Mean nearest-neighbour distance and density of states near the Fermi level in a set of crystals of space group Amm2

The table covers 8 crystals of space group Amm2. Its columns give the mean nearest-neighbour distance and density of states near the Fermi level, computed with PBE in CP2K.

```
crystal      mean nearest-neighbour distance (Å)  DOS within 0.2 eV of the Fermi level (states/eV per atom)
Hf2In3Au3                                   2.93                                                      0.503
ZrWSi3Ge                                    2.73                                                      0.353
SrSnS3                                      2.71                                                      0.283
Al2NiCu2Ag3                                 2.64                                                      0.365
TiVSi4                                      2.48                                                      0.519
Ta2WCN2                                     2.22                                                      0.140
NbSi3Ge2C2                                  2.05                                                      0.348
Si2Sn3C3                                    2.01                                                      0.367
```

Of all the crystals here, Hf2In3Au3 has the largest mean nearest-neighbour distance: 2.93 Å. At the other end sits Si2Sn3C3, with 2.01 Å. There is no clear link between mean nearest-neighbour distance and density of states near the Fermi level in this table.